Calculated transverse speed of sound and lattice parameter a of crystals of space group R-3 that contain copper

For this exercise, the transverse speed of sound and lattice parameter a of 7 crystals of space group R-3 that contain copper were calculated with PET-OMat-S, using UPET, and collected in the table below.

<table>
<tr><th>crystal</th><th>transverse speed of sound (km/s)</th><th>a (Å)</th></tr>
<tr><td>Al10CuW</td><td>2.6</td><td>4.96</td></tr>
<tr><td>Al10CuMo</td><td>2.8</td><td>4.97</td></tr>
<tr><td>TaAl10Cu</td><td>2.7</td><td>5.00</td></tr>
<tr><td>Cu2WSnO6</td><td>3.2</td><td>5.29</td></tr>
<tr><td>NiCu5Sn6</td><td>2.0</td><td>7.19</td></tr>
<tr><td>FeCu5Sn6</td><td>1.9</td><td>7.19</td></tr>
<tr><td>Cu5AgSn6</td><td>1.8</td><td>7.35</td></tr>
</table>

On the whole, the lattice parameter a was smaller where the transverse speed of sound was higher. Comparing Cu2WSnO6 with Al10CuW gave a counterexample. The transverse speed of sound of Cu2WSnO6, 3.2 km/s, was higher than that of Al10CuW, 2.6 km/s, whereas its lattice parameter a, 5.29 Å, was larger than the 4.96 Å found for Al10CuW. Averaged over the 4 crystals that contain tin, the lattice parameter a was 6.75 Å. The remaining crystals averaged 4.98 Å. At one end of the range stood Cu5AgSn6, with a lattice parameter a of 7.35 Å, the largest lattice parameter a in the table. At the other end stood Al10CuW, with 4.96 Å.